### Table of formation energy, maximum zone-centre phonon frequency without LO shift and transverse speed of sound for a set of crystals of space group Pmmm

For 12 crystals of space group Pmmm, the formation energy, maximum zone-centre phonon frequency without LO shift and transverse speed of sound have been calculated with PET-OMat-S, using UPET. The results are collected in the table below.

| crystal | formation energy (eV/atom) | max. phonon at Γ, no LO shift (cm⁻¹) | transverse speed of sound (km/s) |
|---|---|---|---|
| YSc2GaN4 | -1.368 | 597 | 4.44 |
| Ti4Al7Rh | -0.490 | 352 | 3.87 |
| Al4NiCu3 | -0.307 | 327 | 2.26 |
| MnFePt2 | -0.285 | 236 | 2.37 |
| AlIrWMo | -0.269 | 332 | 2.63 |
| Zn2NiCu | -0.170 | 234 | 2.21 |
| Fe2Co3Ni2Pt | -0.089 | 258 | 2.92 |
| NiPtW2 | -0.056 | 211 | 2.22 |
| Fe2CoNi | -0.004 | 284 | 2.35 |
| MnFeCoPd | -0.001 | 267 | 2.62 |
| Mn2CoNi | 0.005 | 290 | 3.63 |
| MnFe2Co3Ni2 | 0.007 | 285 | 3.08 |

On the whole, maximum zone-centre phonon frequency without LO shift and transverse speed of sound move in the same direction across the table, although individual crystals depart from this. This does not hold for Al4NiCu3 and Fe2Co3Ni2Pt. The maximum zone-centre phonon frequency without LO shift is 327 cm⁻¹ for Al4NiCu3 and 258 cm⁻¹ for Fe2Co3Ni2Pt, while the transverse speed of sound is 2.26 km/s and 2.92 km/s, so the transverse speed of sound of Al4NiCu3 is lower. The values of transverse speed of sound are bounded by those of YSc2GaN4 and Zn2NiCu, at 4.44 km/s and 2.21 km/s respectively.